### Table of defect formation energy and outward shift of the neighbours for point defects in crystals that contain nitrogen

This page collects calculated defect formation energy and outward shift of the neighbours for 15 point defects in crystals that contain nitrogen. The calculations used MACE-MPA-0 in MACE.

| crystal | crystal structure | defect | defect formation energy (eV) | mean outward shift of neighbours (Å) |
|---|---|---|---|---|
| HfTi2N3 | P-3m1 | Hf-on-Ti antisite, cell of 24 atoms | 0.1 | 0.03 |
| YScInN3 | P3m1 | In-on-Sc antisite (site 1 of 2), cell of 36 atoms | 4.5 | 0.06 |
| Sc3AlN4 | Pm-3m | N vacancy (next to 2 Al and 4 Sc), cell of 31 atoms | 2.4 | 0.12 |
| Y2ScInN4 | I4/mmm | In vacancy, cell of 31 atoms | 3.2 | 0.13 |
| Ti3NbN4 | P4/mmm | N vacancy (next to 1 Nb and 5 Ti), cell of 31 atoms | 2.1 | 0.05 |
| GaInAsN | P3m1 | N vacancy, cell of 35 atoms | 0.9 | -0.48 |
| Al3InN4 | Pm-3m | Al-on-In antisite, cell of 32 atoms | -4.8 | -0.11 |
| TaNbN2 | P-3m1 | N vacancy, cell of 35 atoms | 2.7 | -0.03 |
| Sc3AlGa2N6 | Cm | Ga vacancy (site 1 of 2), cell of 35 atoms | 4.8 | 0.28 |
| Ga3InN4 | P6_3mc | Ga vacancy, cell of 31 atoms | 6.3 | 0.14 |
| ZrTiVN3 | P3m1 | N vacancy (next to 3 Ti and 3 V), cell of 23 atoms | 2.2 | 0.08 |
| Hf3Ti3C2N4 | Cm | Ti vacancy (next to 3 C and 3 N), cell of 35 atoms | 4.6 | 0.11 |
| HfTaNb2N4 | P3m1 | Nb vacancy (site 2 of 2), cell of 31 atoms | 2.0 | 0.05 |
| ScAlN2 | P-4m2 | Sc vacancy, cell of 31 atoms | 7.6 | 0.23 |
| Zn2SiGeN4 | Pc | Si-on-Ge antisite, cell of 32 atoms | -2.3 | -0.10 |

The largest outward shift of the neighbours in the table belongs to the Ga vacancy in Sc3AlGa2N6, at 0.28 Å. The smallest belongs to the N vacancy in GaInAsN, at -0.48 Å. In this table, outward shift of the neighbours and defect formation energy tend to rise together. The tendency does not hold for the N vacancy in Sc3AlN4 compared with the In-on-Sc antisite in YScInN3. The N vacancy in Sc3AlN4 has the larger outward shift of the neighbours, 0.12 Å against 0.06 Å. Its defect formation energy of 2.4 eV is still lower than the 4.5 eV of the In-on-Sc antisite in YScInN3. Averaged over the 5 crystals that contain scandium, the outward shift of the neighbours is 0.16 Å. For the rest it is -0.03 Å.

All defects here carry no charge. The energies assume atoms are exchanged with the pure elements.